Lattice parameter c, lattice parameter b and Debye temperature computed for crystals of space group P2/m that contain nitrogen

The table lists lattice parameter c, lattice parameter b and Debye temperature for 7 crystals of space group P2/m that contain nitrogen, calculated with PBEsol in Quantum ESPRESSO.

| crystal | c (Å) | b (Å) | elastic Debye temperature (K) |
|---|---|---|---|
| YSc2InN4 | 5.69 | 3.2733 | 658.4 |
| Y2ScAlN4 | 5.66 | 3.2405 | 680.9 |
| SrCaBrN | 7.43 | 3.7810 | 333.2 |
| Sc2AlInN4 | 5.47 | 3.1543 | 729.1 |
| BaSrBrN | 7.95 | 3.9941 | 240.4 |
| Y2ScInN4 | 5.82 | 3.3447 | 588.7 |
| YSc2AlN4 | 5.54 | 3.1787 | 786.9 |

YSc2AlN4 has the highest Debye temperature (786.9 K), BaSrBrN the lowest Debye temperature (240.4 K). Crystals with a larger lattice parameter b mostly have a lower Debye temperature. The trend does not hold for YSc2AlN4 and Sc2AlInN4. YSc2AlN4 has the larger lattice parameter b, 3.1787 Å against 3.1543 Å, but its Debye temperature is higher, 786.9 K against 729.1 K. For the 3 crystals that contain aluminium, the Debye temperature averages 732.3 K. The remaining crystals average 455.2 K.